## Results for crystals of space group Cmcm: electron mean free path at 300 K, density of states near the Fermi level and density

The table lists electron mean free path at 300 K, density of states near the Fermi level and density for 8 crystals of space group Cmcm, calculated with PBEsol in the unnamed code.

```
crystal,electron mean free path at 300 K (nm),DOS within 0.2 eV of the Fermi level (states/eV per atom),density (g/cm³)
NbB,17.04,0.24,7.67
VB,15.40,0.29,5.79
TiV2C,3.62,0.73,6.00
AlCu2,18.57,0.29,6.97
TaSi2,3.62,0.42,8.91
TaB,18.04,0.21,14.34
NiB,11.65,0.28,7.36
ScSi,9.16,0.52,3.44
```

There is a tendency for the electron mean free path at 300 K to be shorter in crystals whose density of states near the Fermi level is higher. Compare AlCu2 with NbB. With 0.29 states/eV per atom, AlCu2 has a higher density of states near the Fermi level than NbB (0.24 states/eV per atom), and still its electron mean free path at 300 K of 18.57 nm is longer than that of NbB, which is 17.04 nm. TiV2C tops the table in density of states near the Fermi level with 0.73 states/eV per atom, while TaB comes last with 0.21 states/eV per atom.